For 12 crystals of space group Pm-3n, the elastic constant C11, linear thermal expansion coefficient at 300 K, entropy at 298 K and Grüneisen parameter were calculated with PBEsol using VASP 6.6.1, and the results are collected in the table below.

| crystal | C11 (GPa) | linear thermal expansion at 300 K (×10⁻⁶/K) | entropy at 298 K (J/(K·mol of atoms)) | Grüneisen parameter at 300 K |
|---|---|---|---|---|
| Cr3Si | 522.37 | 6.3 | 20 | 1.6 |
| V3Si | 247.19 | 7.2 | 24 | 1.5 |
| AlMo3 | 461.92 | 5.8 | 25 | 1.7 |
| Mo3Si | 503.77 | 5.8 | 25 | 1.8 |
| V3Co | 442.75 | 6.9 | 25 | 1.5 |
| Cr3Sn | 366.29 | 8.3 | 27 | 1.9 |
| V3Sn | 224.32 | 8.6 | 30 | 1.7 |
| Nb3Os | 448.18 | 5.4 | 32 | 1.6 |
| Ti3Sb | 223.11 | 9.6 | 33 | 1.6 |
| Nb3Ir | 455.97 | 5.4 | 33 | 1.6 |
| Al3Pt | 181.27 | 20.7 | 34 | 3.4 |
| Zr3Hg | 235.43 | 9.1 | 38 | 1.6 |

There is a broad tendency for a higher elastic constant C11 to go with a smaller linear thermal expansion coefficient at 300 K. The tendency does not hold for Cr3Si and Nb3Os. The elastic constant C11 is 522.37 GPa for Cr3Si and 448.18 GPa for Nb3Os, while the linear thermal expansion coefficient at 300 K is 6.3 ×10⁻⁶/K and 5.4 ×10⁻⁶/K respectively, so the linear thermal expansion coefficient at 300 K of Cr3Si is larger. In terms of elastic constant C11, the extremes are Cr3Si (522.37 GPa) and Al3Pt (181.27 GPa).